### Mean nearest-neighbour distance, lattice parameter c and density, computed for crystals of space group Pnma that contain ruthenium

Below you'll find the mean nearest-neighbour distance, lattice parameter c and density of 10 crystals of space group Pnma that contain ruthenium. Everything was calculated in VASP at the r2SCAN level.

```
crystal  mean nearest-neighbour distance (Å)  c (Å)  density (g/cm³)
HfRuSi                                  2.55  7.260           10.839
RuGe                                    2.50  6.461            9.795
Ru2Si                                   2.45  7.394            9.784
GaRu                                    2.52  6.494            9.648
RuAs                                    2.45  6.335            9.602
RuSi                                    2.44  6.327            7.971
ZrRuSi                                  2.57  7.266            7.561
SrRuO3                                  2.09  5.567            6.508
Al2Ru                                   2.56  7.962            6.204
CaRuO3                                  2.05  5.354            5.509
```

In most cases, a crystal with a larger lattice parameter c also has a larger mean nearest-neighbour distance. It doesn't hold for Ru2Si compared with GaRu. Its lattice parameter c is larger (7.394 Å against 6.494 Å), yet its mean nearest-neighbour distance, at 2.45 Å, is smaller than that of GaRu, at 2.52 Å. The largest mean nearest-neighbour distance in the table belongs to ZrRuSi, at 2.57 Å, and the smallest to CaRuO3, at 2.05 Å.